Films that contain oxygen: electron affinity, band gap and ionisation energy

The table below lists the electron affinity, band gap and ionisation energy of 6 films that contain oxygen, calculated with AM05 in SIESTA. Structure relaxation had been done in advance, with HSE06.

```
crystal        crystal structure    film  electron affinity (eV)  band gap (eV)  ionisation energy (eV)
GeO2(10-11)               P3_121   3.4 Å                    5.89            0.5                   6.372
CaMoO4(101)               I4_1/a  14.2 Å                    2.21            3.6                   5.852
YVO4(101)                 I4_1/a  13.7 Å                    2.66            3.1                   5.746
AlAgO2(10-10)           P6_3/mmc   7.5 Å                    4.00            1.2                   5.197
LaZnPO(101)               P4/nmm   7.3 Å                    1.62            1.2                   2.853
Sr3SiO(001)                 Pnma   3.5 Å                    1.00            0.3                   1.324
```

The electron affinity was largest for GeO2(10-11) (5.89 eV) and smallest for Sr3SiO(001) (1.00 eV). Crystals with a larger electron affinity mostly had a higher ionisation energy as well, though not in every case. AlAgO2(10-10) and CaMoO4(101) went against the tendency. The electron affinity was larger for AlAgO2(10-10) (4.00 eV) than for CaMoO4(101) (2.21 eV), while the ionisation energy of AlAgO2(10-10) (5.197 eV) was lower than that of CaMoO4(101) (5.852 eV).